### Sheets that contain selenium: electron affinity, band gap and ionisation energy

Below are calculated values of the electron affinity, band gap and ionisation energy for 8 sheets that contain selenium. The method throughout was HSE06, run in VASP. These runs used structures relaxed previously with r2SCAN+D3(BJ).

```
crystal                     form  electron affinity (eV)  band gap (eV)  ionisation energy (eV)
WMoSe3S                 2 layers                    3.55           1.74                   5.296
Sb6Te7Se2           single layer                    4.31           1.05                   5.358
Sb2Se3                  3 layers                    4.89           0.52                   5.408
Sb2TeSe2    parallel, Se over Te                    4.64           0.90                   5.536
GaSe        parallel, Se over Ga                    3.46           2.47                   5.931
Hf2TiSe3S3              2 layers                    5.14           0.98                   6.118
ZrHf2Se4S2              2 layers                    4.85           1.40                   6.250
In2SeS              single layer                    4.05           2.59                   6.645
```

By and large, the electron affinity falls as the band gap rises. Crystals whose band gap is larger tend to have an electron affinity that is smaller. Hf2TiSe3S3 goes against this: its band gap is larger than that of Sb2Se3 (0.98 eV against 0.52 eV), yet its electron affinity is larger (5.14 eV against 4.89 eV). The electron affinity is largest for Hf2TiSe3S3 (5.14 eV) and smallest for GaSe (3.46 eV).